Calculations with PBEsol, performed in SIESTA, provide the formation energy and net spin moment per atom of the 11 crystals that contain hafnium tabulated below. Unlike the other columns, the mean atomic mass is derived from the formula alone and not from the calculations.

```
crystal     structure  formation energy (eV/atom)  mean atomic mass (u)  net moment per atom (μB)
HfTi2VO8           Pm                      -3.042                    38                     0.083
HfTi2WO8         Pmmm                      -3.017                    49                     0.074
HfTiTa2O8      I4/mmm                      -2.969                    60                     0.058
Hf2VN3           P2/m                      -1.898                    75                     0.246
Hf2VN3         P2_1/m                      -1.897                    75                     0.183
Zr3HfCr2N6      P-3m1                      -1.427                    53                     0.398
HfCr2N3        I4/mmm                      -1.204                    54                     0.897
ZrHfAl2Fe2      P-62m                      -0.377                    73                     0.004
YHf3Mn3Ge6       P6mm                      -0.302                    94                     0.433
HfTiCu3          P4mm                      -0.124                    83                     0.027
Hf2MoC3        P6_3mc                      -0.078                    81                     0.050
```

For the crystals considered here, the net spin moment per atom and the formation energy vary largely independently of each other. The 4 crystals that contain nitrogen have a mean net spin moment per atom of 0.431 μB, compared with 0.104 μB for the remaining ones.

Not all of these crystals need exist in practice. Calculations of this kind cannot show whether they can be made, and some exist only on paper.